For 6 films that contain silver, the density of states near the Fermi level, work function and mean nearest-neighbour distance were computed at the r2SCAN level with GPAW 26.7.0. The table gives the results.

| crystal | crystal structure | film | DOS within 0.2 eV of the Fermi level (states/eV per atom) | work function (eV) | mean nearest-neighbour distance (Å) |
|---|---|---|---|---|---|
| AgAu2(0001) | CdI2 type | 21.1 Å | 0.272 | 4.991 | 2.904 |
| Ag5Au4(110) | I4/mmm | 12.2 Å | 0.277 | 4.662 | 2.886 |
| Ag3Au2(0001) | – | 12 Å, Ag at the surface | 0.285 | 4.625 | 2.879 |
| CuAg(111) | – | 9 Å, Cu at the surface | 0.297 | 4.535 | 2.670 |
| CdAg(110) | CsCl type | 11.7 Å | 0.357 | 4.479 | 2.886 |
| AgAu2Pd2(0001) | – | 12 Å, Pd at the surface | 0.523 | 5.192 | 2.843 |

The density of states near the Fermi level and the work function show no clear relation in this table. Of all entries, AgAu2Pd2(0001) has the largest work function, 5.192 eV, and CdAg(110) the smallest, 4.479 eV.